# Calculated work function and net spin moment per atom for films with (10-10) faces

The numbers below are calculated, not measured: work function and net spin moment per atom for 7 films with (10-10) faces, obtained with WC in SIESTA 5.4.2. Before these calculations, the structures had been relaxed with a different method, PBE.

```
crystal             crystal structure                     film  work function (eV)  net moment per atom (μB)
MnNiTe2(10-10)                  P-3m1                    7.0 Å                 4.6                     0.875
ZnCo(10-10)                 NiAs type                    6.8 Å                 4.4                     0.690
NiPd5(10-10)                    P-3m1                    4.8 Å                 5.1                     0.329
Ti3Ag2PdGe3(10-10)                  –  12 Å, Pd at the surface                 3.6                     0.153
TiAgGe(10-10)                       –  12 Å, Ag at the surface                 3.6                     0.136
Ti3ZnAg2Ge3(10-10)                  –  12 Å, Zn at the surface                 3.8                     0.088
Ti3TlAg2Ge3(10-10)                  –  12 Å, Tl at the surface                 3.4                     0.041
```

On the whole, work function and net spin moment per atom rise together here. Where the work function is larger, the net spin moment per atom is usually larger as well. Ti3ZnAg2Ge3(10-10) and Ti3Ag2PdGe3(10-10) go against the trend. The work function is larger for Ti3ZnAg2Ge3(10-10) (3.8 eV versus 3.6 eV), but the net spin moment per atom of Ti3ZnAg2Ge3(10-10) (0.088 μB) is smaller than that of Ti3Ag2PdGe3(10-10) (0.153 μB). Splitting the table helps here: 4 crystals contain germanium, with a mean work function of 3.6 eV, while the others average 4.7 eV. If you sort by work function, NiPd5(10-10) comes out on top with 5.1 eV and Ti3TlAg2Ge3(10-10) at the bottom with 3.4 eV.